For 9 crystals that contain titanium, the degree of spin polarisation near the Fermi level and net spin moment per atom were calculated with PBEsol, using FLEUR, and are collected in the following table. The crystal structures had been relaxed with r2SCAN before these calculations were made. The column with the mean atomic mass is given by the formula alone and is not a calculated result.

<table>
<tr><th>crystal</th><th>degree of spin polarisation (%)</th><th>net moment per atom (μB)</th><th>mean atomic mass (u)</th></tr>
<tr><td>TiFeO3 (R3c)</td><td>100.0</td><td>0.800</td><td>30.3</td></tr>
<tr><td>TiTaCoRu (P4mm)</td><td>12.6</td><td>0.366</td><td>97.2</td></tr>
<tr><td>TiCu2 (Cmcm)</td><td>13.4</td><td>0.278</td><td>58.3</td></tr>
<tr><td>TiSnH6 (Fm-3m)</td><td>94.8</td><td>0.242</td><td>21.6</td></tr>
<tr><td>TiAlAg2 (P4/mmm)</td><td>1.6</td><td>0.230</td><td>72.6</td></tr>
<tr><td>Ti4CrN5 (I4/m)</td><td>16.7</td><td>0.187</td><td>31.3</td></tr>
<tr><td>TiAl3Co3Mo (R-3m)</td><td>8.4</td><td>0.169</td><td>50.2</td></tr>
<tr><td>TiTaCN (P-6m2)</td><td>0.0</td><td>0.053</td><td>63.7</td></tr>
<tr><td>TiCoGe (P-62m)</td><td>4.5</td><td>0.045</td><td>59.8</td></tr>
</table>

A tendency can be seen for the mean atomic mass to be lower where the degree of spin polarisation near the Fermi level is higher. This does not hold for TiTaCoRu and TiTaCN. The degree of spin polarisation near the Fermi level of TiTaCoRu is higher (12.6 % against 0.0 %), but its mean atomic mass is higher, at 97.2 u against 63.7 u. The degree of spin polarisation near the Fermi level ranges from 0.0 % for TiTaCN to 100.0 % for TiFeO3.